**Band gaps of crystals that contain lutetium**

For 9 crystals that contain lutetium we have calculated the band gaps with PBE, using Quantum ESPRESSO, and the results are collected in the following table. The crystal structures had been relaxed beforehand with another method, PBEsol. The mean atomic mass in the table is not a result of the calculations. It follows directly from the formula.

```
crystal        structure  mean atomic mass (u)  band gap (eV)
LuBiSb                C2                   169          0.000
LuRe6Sn6          P6/mmm                   154          0.000
LuGaAsP             Pmm2                    88          0.224
Lu3InN4           P4/mmm                    87          0.589
La3LuZr4O14         R-3m                    54          3.531
LuScO3            P2_1/m                    54          3.995
LuYAl2O6             R32                    41          5.420
Lu2TaNbSi4O16      P-4m2                    41          2.887
LuScAl2O6          I-42m                    37          3.140
```

Taking the 5 crystals that contain oxygen on their own, we find a mean band gap of 3.795 eV. For the remaining crystals the mean is 0.203 eV. A larger band gap mostly goes together with a lower mean atomic mass in this table, although some crystals depart from this. One departure from the rule is found in La3LuZr4O14, whose band gap of 3.531 eV is larger than the 2.887 eV of Lu2TaNbSi4O16, while its mean atomic mass of 54 u is higher than the 41 u of Lu2TaNbSi4O16.